The table lists 18 crystals of four elements. For each crystal it gives the volume per atom, formation energy and effective electron mass. All values were calculated with r2SCAN+D3(BJ) in VASP 6.6.1.

\begin{tabular}{lrrr}
\hline
crystal & volume per atom (Å³) & formation energy (eV/atom) & electron mass (mₑ) \\
\hline
SnH4N2F2 (C2/m) & 9.151 & -1.12 & 0.409 \\
As2PH5O10 (P-1) & 9.428 & -1.35 & 0.558 \\
InBAsN (Amm2) & 19.319 & -0.20 & 0.258 \\
Mg4ZnHgAs4 (P3m1) & 20.384 & -0.52 & 0.214 \\
ZrHfTiS6 (R3) & 21.309 & -1.76 & 0.699 \\
AlGa2BP4 (Pmm2) & 21.504 & 0.11 & 0.344 \\
PtSnSe2S2 (P2/m) & 22.544 & -0.51 & 0.569 \\
ZrHfSn2S8 (Pm) & 22.847 & -1.20 & 0.764 \\
K2Hg3Si2S8 (C2) & 24.921 & -0.85 & 0.446 \\
HfSn2Se4S2 (Cm) & 25.104 & -0.83 & 0.983 \\
GaInSeS (R3m) & 25.388 & -0.70 & 0.156 \\
ZrHfSnSe6 (P3m1) & 25.669 & -1.19 & 0.453 \\
Sb8TeSe5S6 (Pm) & 26.515 & -0.31 & 0.285 \\
Ga6Te4SeS (Cm) & 28.524 & -0.50 & 0.338 \\
Bi2Sb4Te3Se6 (C2/m) & 29.487 & -0.25 & 0.130 \\
BiSbTe2Se (P2/m) & 31.926 & -0.27 & 0.098 \\
Bi3SbTe4Se2 (Pm) & 32.486 & -0.31 & 0.107 \\
ScBiSb2Te6 (R3m) & 32.569 & -0.48 & 0.204 \\
\hline
\end{tabular}

The highest formation energy belongs to AlGa2BP4, with 0.11 eV/atom. The lowest belongs to ZrHfTiS6, with -1.76 eV/atom. The formation energy mostly falls as the effective electron mass grows. A few crystals may break this pattern. An exception: AlGa2BP4 has an effective electron mass of 0.344 mₑ, above the 0.156 mₑ of GaInSeS. Its formation energy, 0.11 eV/atom, is higher than the -0.70 eV/atom of GaInSeS. Another exception follows from PtSnSe2S2 and SnH4N2F2. For PtSnSe2S2, the effective electron mass is 0.569 mₑ. For SnH4N2F2, it is 0.409 mₑ. So PtSnSe2S2 has the larger effective electron mass. The formation energy of PtSnSe2S2, however, is higher: -0.51 eV/atom against -1.12 eV/atom. Calculations of this kind do not show whether all of these crystals can be made. Some exist only on paper.